Calculated density of states near the Fermi level and work function for a set of films that contain iridium

Below are r2SCAN values of density of states near the Fermi level and work function for 10 films that contain iridium, obtained with VASP. All crystal structures had been relaxed with PBE prior to these calculations.

| crystal | crystal structure | film | DOS within 0.2 eV of the Fermi level (states/eV per atom) | work function (eV) |
|---|---|---|---|---|
| IrO2(100) | rutile | 4.5 Å | 0.89 | 6.2 |
| Ir2B3(100) | C2/m | 5.2 Å | 0.28 | 5.6 |
| Mn3Ir(0001) | – | 8 Å, Mn at the surface | 1.15 | 5.0 |
| PdIrGe(100) | P4/nmm | 5.8 Å | 0.70 | 4.9 |
| PtIrSi2(010) | P2_1/m | 8.9 Å | 0.40 | 4.9 |
| IrTe2(100) | – | 10 Å, Te at the surface | 0.49 | 4.9 |
| ZrIr3(111) | Cu3Au type | 6.9 Å | 1.07 | 4.8 |
| TiIrSi2(100) | Pmn2_1 | 3.9 Å | 0.90 | 4.8 |
| Co2Ir(11-20) | CdI2 type | 5.3 Å | 0.89 | 4.7 |
| YIrC2(010) | Amm2 | 11.6 Å | 0.16 | 4.2 |

Here the work function does not follow the density of states near the Fermi level in any evident way. For IrO2(100) and TiIrSi2(100), the densities of states near the Fermi level are close (0.89 states/eV per atom, 0.90 states/eV per atom), the work functions distinctly apart (6.2 eV, 4.8 eV).